### Calculated distance to the site's neighbours and change in volume per atom of point defects in crystals that contain oxygen

The table below lists the distance to the site's neighbours and change in volume per atom of 9 point defects in crystals that contain oxygen, which I calculated with PET-OMat-S in UPET.

```
crystal   crystal structure                      defect  mean distance to neighbours (Å)  change in volume (%)
CdO             zinc blende  Al-doped, cell of 32 atoms                            1.818                 −3.09
SiGeO4                 P2_1  Ga-doped, cell of 24 atoms                            1.836                  2.81
HfO2               P4_2/nmc   V-doped, cell of 48 atoms                            1.865                  0.24
BaCu2O2            I4_1/amd  Ag-doped, cell of 30 atoms                            2.088                  1.11
Sc2O3                  C2/m   N-doped, cell of 30 atoms                            2.109                  0.75
MgZnO2                 R-3m  In-doped, cell of 28 atoms                            2.251                  4.82
Y2O3                  P-3m1  Ti-doped, cell of 45 atoms                            2.407                 −0.24
BaWO4                I4_1/a  Cs-doped, cell of 24 atoms                            2.983                  4.01
Ba6Bi3O2             I4/mmm  Si-doped, cell of 33 atoms                            3.585                 −1.20
```

Within this set, the distance to the site's neighbours and the change in volume per atom vary without any evident connection.